## Minimum direct gaps of crystals of three elements

Minimum direct gaps of 10 crystals of three elements, from vdW-DF2 calculations in SIESTA 5.4.2. Crystal structures relaxed with PBE before these calculations. The mean atomic mass is not a calculated result. It follows from the formula.

\begin{tabular}{lrrr}
\hline
crystal & structure & minimum direct gap (eV) & mean atomic mass (u) \\
\hline
YNbO4 & P-4m2 & 2.035 & 40.97 \\
ScInN2 & C2/m & 1.472 & 46.95 \\
ScNbO4 & P-4m2 & 2.076 & 33.64 \\
W2MoO9 & Cmmm & 0.965 & 50.64 \\
LaNbO4 & P-4m2 & 2.049 & 49.30 \\
LiPS3 & C2/m & 2.119 & 26.82 \\
LiNbO3 & R-3 & 3.867 & 29.57 \\
GaInO3 & R-3 & 1.574 & 46.51 \\
WSnO5 & Pmn2\_1 & 1.139 & 54.65 \\
Mg4Zn3O7 & R3m & 2.474 & 28.95 \\
\hline
\end{tabular}

Of all entries, LiNbO3 has the largest minimum direct gap and W2MoO9 the smallest minimum direct gap, with 3.867 eV and 0.965 eV. Mean atomic mass tends to fall as minimum direct gap rises in this table. Against the trend, LaNbO4 has a larger minimum direct gap than GaInO3, 2.049 eV against 1.574 eV, while its mean atomic mass of 49.30 u is higher than the 46.51 u of GaInO3. Averaged over the 4 crystals that contain niobium, minimum direct gap is 2.507 eV. The remaining crystals average 1.624 eV. The minimum direct gap of ScNbO4 (2.076 eV) is close to that of LaNbO4 (2.049 eV), while their mean atomic mass differs clearly, 33.64 u against 49.30 u.